Below are 13 crystals of space group C2/m. For each one, UPET calculations at the PET-MAD-S 1.6 level give the formation energy and volume per atom shown.

| crystal | formation energy (eV/atom) | volume per atom (Å³) |
|---|---|---|
| CuInS2 | -0.493 | 17.698 |
| W4Mo | -0.004 | 15.890 |
| NbP2 | -0.761 | 16.109 |
| Hf4Ta2NbC7 | -0.979 | 11.816 |
| Na6LiAgS4 | -1.169 | 22.897 |
| Ca3Zr2HfN6 | -1.813 | 13.125 |
| TaNb2N3 | -1.138 | 10.756 |
| TiNbAl6 | -0.456 | 15.675 |
| Cu5Pd | -0.044 | 12.166 |
| Ta2MoC3 | -0.476 | 10.827 |
| W5Te8 | 0.082 | 23.995 |
| Y2Cl3 | -2.181 | 26.579 |
| Rb12IBr10Cl | -2.061 | 35.725 |

The volume per atom is largest for Rb12IBr10Cl, at 35.725 Å³, and smallest for TaNb2N3, at 10.756 Å³. The volume per atom goes up and down with no clear dependence on the formation energy. If you average the volume per atom over the 3 crystals that contain tantalum, you get 11.133 Å³. For the remaining crystals you get 19.986 Å³. Calculations like these leave open whether every crystal in the list can be made, and some of them exist only on paper.